Computed band gap, volume per atom and density of states near the Fermi level for crystals that contain yttrium

Below are the band gap, volume per atom and density of states near the Fermi level of 15 crystals that contain yttrium, obtained from PW91 calculations in SIESTA 5.4.2. The column of mean atomic mass is fixed by the composition and does not depend on the calculations.

```
crystal            band gap (eV)  volume per atom (Å³)  mean atomic mass (u)  DOS within 0.2 eV of the Fermi level (states/eV per atom)
YGa2 (P6/mmm)              0.000                21.235                 76.12                                                      0.418
YPt (Pnma)                 0.000                22.214                141.99                                                      0.595
YSb (rock salt)            0.000                29.818                105.33                                                      0.143
YIn3 (Cu3Au type)          0.000                25.201                108.34                                                      0.458
YAg2B2C (I4/mmm)           0.000                13.959                 56.38                                                      0.261
Y2Al3Cd3 (P-6m2)           0.000                24.765                 74.50                                                      0.567
Li2YB2C (I4/mmm)           0.000                12.923                 22.74                                                      0.323
YS (rock salt)             0.000                21.172                 60.48                                                      0.458
YC2 (P6/mmm)               0.000                10.992                 37.64                                                      0.457
YB2 (P6/mmm)               0.000                12.120                 36.84                                                      0.321
YNi2B2C (I4/mmm)           0.000                10.883                 39.99                                                      0.494
YP2 (P6/mmm)               0.000                18.950                 50.28                                                      0.401
YNi2Si2 (I4/mmm)           0.000                15.127                 52.49                                                      0.625
Y4AlPd4Bi (P4/m)           0.000                22.325                101.73                                                      0.570
YPd2B2C (I4/mmm)           0.000                12.871                 55.90                                                      0.454
```

Crystals with a higher mean atomic mass tend to have a larger volume per atom as well. The trend does not hold for YNi2B2C relative to Li2YB2C. The mean atomic mass is higher for YNi2B2C (39.99 u) than for Li2YB2C (22.74 u), while the volume per atom is smaller for YNi2B2C (10.883 Å³) than for Li2YB2C (12.923 Å³). The smallest volume per atom, 10.883 Å³, belongs to YNi2B2C, and the largest, 29.818 Å³, to YSb. Of the crystals listed, 5 contain carbon. Their volume per atom averages 12.326 Å³, that of the others 21.293 Å³. With PW91, calculated band gaps are usually smaller than the measured values.